## On the outward shift of the neighbours and density of states near the Fermi level of point defects in crystals that contain carbon

What follows is a table of 11 point defects in crystals that contain carbon together with their outward shift of the neighbours and density of states near the Fermi level. The values are not measured but calculated, using PBEsol as implemented in the unnamed code.

| crystal | crystal structure | defect | mean outward shift of neighbours (Å) | DOS within 0.4 eV of the Fermi level (states/eV per atom) |
|---|---|---|---|---|
| Nb4C3 | R-3m | C vacancy (site 2 of 2), cell of 27 atoms | 0.037 | 0.45 |
| Nb2W2CN3 | Pm | N vacancy (site 1 of 3), cell of 23 atoms | -0.002 | 0.32 |
| Cr2GaC | P6_3/mmc | C vacancy, cell of 31 atoms | -0.124 | 0.81 |
| TiWC2 | P-6m2 | Ti-on-W antisite, cell of 32 atoms | 0.016 | 0.36 |
| Hf2CN | P-3m1 | N-on-C antisite, cell of 36 atoms | 0.005 | 0.28 |
| TaNbCN | Pmm2 | C vacancy, cell of 31 atoms | 0.039 | 0.46 |
| TiMoSi2C4 | P3m1 | C-on-Si antisite (site 2 of 2), cell of 32 atoms | -0.229 | 0.37 |
| ZrHfCN | R3m | C vacancy, cell of 27 atoms | 0.089 | 0.26 |
| Si3Ge4C | R3m | Ge vacancy (site 4 of 4), cell of 31 atoms | -0.372 | 0.23 |
| Zr4C3N | Pm-3m | Zr vacancy (next to 4 C and 2 N), cell of 31 atoms | 0.107 | 0.20 |
| Ta4Nb4CN3 | P3m1 | N vacancy (site 1 of 3), cell of 47 atoms | 0.001 | 0.47 |

No clear connection between the outward shift of the neighbours and the density of states near the Fermi level can be made out in this table. Of the crystals listed, the C vacancy in Cr2GaC has the highest density of states near the Fermi level, 0.81 states/eV per atom, and the Zr vacancy in Zr4C3N the lowest, at 0.20 states/eV per atom.